Here are the calculated change in volume per atom and distance to the site's neighbours for 9 point defects in crystals that contain scandium, obtained with PET-MAD-S 1.6 in UPET.

| crystal | crystal structure | defect | change in volume (%) | mean distance to neighbours (Å) |
|---|---|---|---|---|
| ScNi2 | cubic Laves | 12.5% Hf | 0.0 | 2.86 |
| ScInPdPt | F-43m | Cd-doped, cell of 32 atoms | −0.1 | 2.85 |
| ScTaNb2Re2 | Imm2 | 8.33% Zr | 0.6 | 2.72 |
| ScB2 | P6/mmm | Mo-doped, cell of 54 atoms | −1.4 | 2.50 |
| Sc3AlN4 | Cmmm | S-doped, cell of 32 atoms | 3.8 | 2.39 |
| Sc5GaN6 | P4/mmm | 8.33% Si | 8.3 | 2.38 |
| YSc2InN4 | P2/m | 6.25% O | 0.0 | 2.37 |
| ScN | rock salt | 6.25% O | −0.1 | 2.28 |
| Sc3InN4 | Cmmm | Mg-doped, cell of 32 atoms | −1.2 | 2.28 |

S-doped Sc3AlN4 and Sc5GaN6 with 8.33% Si have nearly the same distance to the site's neighbours (2.39 Å and 2.38 Å) but clearly different changes in volume per atom (3.8 % and 8.3 %). Across these crystals, the distance to the site's neighbours says little about the change in volume per atom. Split the table by whether the crystals contain nitrogen: the 5 that do average 2.34 Å in distance to the site's neighbours, the others 2.73 Å.